**Overview of the calculated maximum atomic spin moment, mean nearest-neighbour distance and formation energy of crystals that contain iron**

Listed below are the maximum atomic spin moment, mean nearest-neighbour distance and formation energy of 11 crystals that contain iron, as calculated with r2SCAN+rVV10 using VASP 6.6.1. The mean atomic mass is not a calculated quantity. It follows directly from the chemical formula.

| crystal | structure | max. spin moment of an atom (μB) | mean nearest-neighbour distance (Å) | mean atomic mass (u) | formation energy (eV/atom) |
|---|---|---|---|---|---|
| BiFeO3 | P4mm | 3.9 | 1.98 | 62.6 | -1.5520 |
| ScFeO3 | P4mm | 3.9 | 1.93 | 29.8 | -2.5278 |
| VFeO3 | R3c | 3.9 | 1.94 | 31.0 | -2.1558 |
| FeO | rock salt | 3.7 | 2.13 | 35.9 | -1.3140 |
| FePd3 | Cu3Au type | 3.5 | 2.72 | 93.8 | -0.1565 |
| FePd2Pt | Pmmm | 3.4 | 2.69 | 115.9 | -0.1469 |
| FePt | CsCl type | 3.3 | 2.63 | 125.5 | -0.1753 |
| FeNi2Pt | Pmmm | 3.2 | 2.51 | 92.1 | -0.1443 |
| FeCoNi2 | Heusler | 3.1 | 2.44 | 58.0 | 0.0706 |
| FeCo | CsCl type | 3.0 | 2.45 | 57.4 | -0.2262 |
| FeNi | WC type | 2.8 | 2.49 | 57.3 | 0.0150 |

Among the crystals in the table, 4 contain oxygen. Their mean maximum atomic spin moment is 3.9 μB, while that of the others is 3.2 μB. The formation energies and maximum atomic spin moments in the table are broadly anticorrelated: crystals with a higher formation energy mostly show a smaller maximum atomic spin moment. An exception to this trend is FePd2Pt: its formation energy is higher than that of FeCo (-0.1469 eV/atom vs -0.2262 eV/atom), yet its maximum atomic spin moment is larger (3.4 μB vs 3.0 μB).